Maximum zone-centre phonon frequency without LO shift and mean nearest-neighbour distance for a set of crystals of two elements

Listed below are 9 crystals of two elements. For each, the maximum zone-centre phonon frequency without LO shift and mean nearest-neighbour distance were obtained by calculation with PET-MAD-S 1.6+D3(BJ) in UPET 0.3.1.

```json
[
  {"crystal": "AlF3", "structure": "R-3c", "max. phonon at Γ, no LO shift (cm⁻¹)": 693.1, "mean nearest-neighbour distance (Å)": 1.80},
  {"crystal": "GeS2", "structure": "P4_2/nmc", "max. phonon at Γ, no LO shift (cm⁻¹)": 454.6, "mean nearest-neighbour distance (Å)": 2.23},
  {"crystal": "GaS", "structure": "P6_3/mmc", "max. phonon at Γ, no LO shift (cm⁻¹)": 365.7, "mean nearest-neighbour distance (Å)": 2.33},
  {"crystal": "MoSe2", "structure": "R3m", "max. phonon at Γ, no LO shift (cm⁻¹)": 354.6, "mean nearest-neighbour distance (Å)": 2.52},
  {"crystal": "As2S3", "structure": "R-3m", "max. phonon at Γ, no LO shift (cm⁻¹)": 340.2, "mean nearest-neighbour distance (Å)": 2.52},
  {"crystal": "ZnSe", "structure": "P4/nmm", "max. phonon at Γ, no LO shift (cm⁻¹)": 248.8, "mean nearest-neighbour distance (Å)": 2.50},
  {"crystal": "Sb2Se3", "structure": "R-3m", "max. phonon at Γ, no LO shift (cm⁻¹)": 211.4, "mean nearest-neighbour distance (Å)": 2.83},
  {"crystal": "InTe", "structure": "R3m", "max. phonon at Γ, no LO shift (cm⁻¹)": 207.4, "mean nearest-neighbour distance (Å)": 2.82},
  {"crystal": "HgBr2", "structure": "P4_2/nmc", "max. phonon at Γ, no LO shift (cm⁻¹)": 160.8, "mean nearest-neighbour distance (Å)": 2.65}
]
```

The highest maximum zone-centre phonon frequency without LO shift in the table belongs to AlF3, with 693.1 cm⁻¹, and the lowest to HgBr2, with 160.8 cm⁻¹. The maximum zone-centre phonon frequency without LO shift and the mean nearest-neighbour distance tend to move in opposite directions across the table. The tendency does not hold for Sb2Se3 and HgBr2. With a maximum zone-centre phonon frequency without LO shift of 211.4 cm⁻¹, Sb2Se3 exceeds HgBr2 (160.8 cm⁻¹), but the mean nearest-neighbour distance of Sb2Se3, 2.83 Å, is larger than that of HgBr2, 2.65 Å.